Below are surface energy, mean nearest-neighbour distance and band gap of 10 films with (111) faces, all computed with PBEsol in VASP 6.6.1.

```
crystal       crystal structure    film  surface energy (J/m²)  mean nearest-neighbour distance (Å)  band gap (eV)
PbF2(111)              fluorite   6.8 Å                   0.21                                2.410           4.45
Li2Se(111)         antifluorite  13.7 Å                   0.33                                2.553           3.09
Mg3Sc(111)           Cu3Au type  10.3 Å                   0.94                                3.072           0.00
Ni2Si(111)         antifluorite   6.1 Å                   1.57                                2.232           0.00
CaF2(111)              fluorite   6.2 Å                   0.42                                2.331           6.70
Ni3Pt(111)           Cu3Au type   4.2 Å                   2.10                                2.476           0.00
Na2Te(111)         antifluorite   8.4 Å                   0.20                                3.099           2.18
Ta(111)                     bcc  13.3 Å                   3.01                                2.737           0.00
Al3Ag(111)           Cu3Au type   7.0 Å                   0.75                                2.845           0.00
Cs2ZrI6(111)              Fm-3m   6.7 Å                   0.05                                3.076           1.95
```

A larger band gap tends to go with a lower surface energy. CaF2(111) and Cs2ZrI6(111) break the pattern. The band gap of CaF2(111) is larger (6.70 eV against 1.95 eV), but its surface energy is higher (0.42 J/m² against 0.05 J/m²).